We calculated the band gap and formation energy of 7 crystals that contain selenium with r2SCAN, using GPAW, and the results are collected in the table. The mean atomic mass in the table is taken from the formula rather than from the calculations.

| crystal | structure | mean atomic mass (u) | band gap (eV) | formation energy (eV/atom) |
|---|---|---|---|---|
| Zn2Pb2Se3S | Pm | 102 | 1.19 | -0.6883 |
| Pb6Te3Se2S | C2/m | 151 | 0.84 | -0.5755 |
| Pb4SeS3 | Pmmm | 125 | 0.58 | -0.6766 |
| WSnSe4 | Imma | 103 | 0.00 | -0.3486 |
| P2SeO2 | I4/mmm | 35 | 0.00 | -0.1320 |
| Pt5Se4 | P2_1/c | 143 | 0.00 | -0.3763 |
| InAuSe2 | P-4m2 | 117 | 0.00 | -0.3717 |

No crystal in the table exceeds P2SeO2 in formation energy, which reaches -0.1320 eV/atom there, and none falls below Zn2Pb2Se3S, at -0.6883 eV/atom. On the whole, crystals with a larger band gap have a lower formation energy, though there are exceptions. Pb6Te3Se2S does not fit this tendency: its band gap is larger than that of Pb4SeS3 (0.84 eV against 0.58 eV), yet its formation energy is higher (-0.5755 eV/atom against -0.6766 eV/atom). Grouping by whether they contain lead, we find a mean formation energy of -0.6468 eV/atom for the 3 that do and -0.3072 eV/atom for those that do not.